For 15 strontium-doped crystals, the maximum gap near the Fermi level and substitution energy were calculated with PBEsol using Quantum ESPRESSO 7.5. The results are collected in the following table.

\begin{tabular}{lrrrr}
\hline
crystal & crystal structure & defect & max. gap near the Fermi level (eV) & substitution energy (eV) \\
\hline
Y2Sc2AlN5 & R3m & Sr-doped, cell of 30 atoms & 0.23 & 3.87 \\
La2O3 & P-3m1 & Sr-doped, cell of 30 atoms & 3.90 & 3.68 \\
LaMg2TaO6 & R-3 & Sr-doped, cell of 40 atoms & 4.23 & 3.56 \\
LaCrO3 & R-3c & Sr-doped, cell of 40 atoms & 1.25 & 1.51 \\
Ba2SiTe4 & P2\_1/m & Sr-doped, cell of 28 atoms & 0.85 & 0.45 \\
Ba3Sc2S6 & I4/mmm & Sr-doped, cell of 33 atoms & 1.00 & 0.43 \\
Ba2ZrPbO6 & Fm-3m & Sr-doped, cell of 40 atoms & 2.32 & 0.34 \\
BaZrO3 & cubic perovskite & Sr-doped, cell of 40 atoms & 3.18 & 0.25 \\
BaSnO3 & cubic perovskite & Sr-doped, cell of 35 atoms & 0.77 & 0.11 \\
Na3Sb & P6\_3/mmc & Sr-doped, cell of 24 atoms & 0.35 & -0.04 \\
BaH2 & Pnma & Sr-doped, cell of 24 atoms & 2.48 & -0.05 \\
K3GaO3 & C2/m & Sr-doped, cell of 28 atoms & 2.51 & -0.23 \\
InGaZnO4 & R3m & Sr-doped, cell of 28 atoms & 1.43 & -0.25 \\
KSb & P2\_1/c & Sr-doped, cell of 32 atoms & 0.61 & -0.25 \\
Na6S5O & P3 & Sr-doped, cell of 36 atoms & 0.27 & -1.97 \\
\hline
\end{tabular}

- Comparing the columns for substitution energy and maximum gap near the Fermi level reveals no consistent trend.
- The crystals Sr-doped Y2Sc2AlN5 and Sr-doped Na6S5O mark the two ends of the range in substitution energy, with 3.87 eV and -1.97 eV, respectively.
- The 3 crystals that contain lanthanum have a mean substitution energy of 2.92 eV, compared with 0.22 eV for the remaining ones.

Only neutral defects are treated, and the pure elements serve as the reservoir for exchanged atoms.